Change in volume per atom and substitution energy for a set of phosphorus-doped crystals that contain germanium

The table lists the change in volume per atom and substitution energy of 11 phosphorus-doped crystals that contain germanium. All values were calculated with PET-OMat-S in UPET.

| crystal | crystal structure | defect | change in volume (%) | substitution energy (eV) |
|---|---|---|---|---|
| SiGe5Sn2 | P3m1 | P-doped, cell of 32 atoms | -2.05 | 0.18 |
| Si3Ge | Pmma | P-doped, cell of 32 atoms | -0.57 | 0.11 |
| SiGe3 | P6_3mc | P-doped, cell of 32 atoms | -0.55 | 0.20 |
| Si15Ge | P3m1 | P-doped, cell of 48 atoms | -0.43 | 0.15 |
| Si9GeC4 | Cm | P-doped, cell of 28 atoms | -0.36 | -0.14 |
| SiGe2Pb | R3m | P-doped, cell of 28 atoms | -0.34 | 0.42 |
| SiGe | I-4m2 | P-doped, cell of 30 atoms | -0.30 | 0.15 |
| SiGe7 | Cmm2 | P-doped, −1% biaxial strain in the (110) plane, cell of 32 atoms | -0.27 | 0.10 |
| Si2GeSn | R3m | P-doped, cell of 28 atoms | -0.20 | -0.25 |
| SiGe2C | P3m1 | P-doped, cell of 36 atoms | -0.01 | -0.12 |
| ZrHfGe2S2 | P4mm | P-doped, cell of 24 atoms | 0.17 | 0.79 |

For these crystals, the substitution energy and the change in volume per atom appear unrelated. The substitution energy of P-doped ZrHfGe2S2 is 0.79 eV, the highest in the table. The substitution energy of P-doped Si2GeSn is -0.25 eV, the lowest. Only neutral defects are considered. Atoms removed or added are exchanged with the pure elements.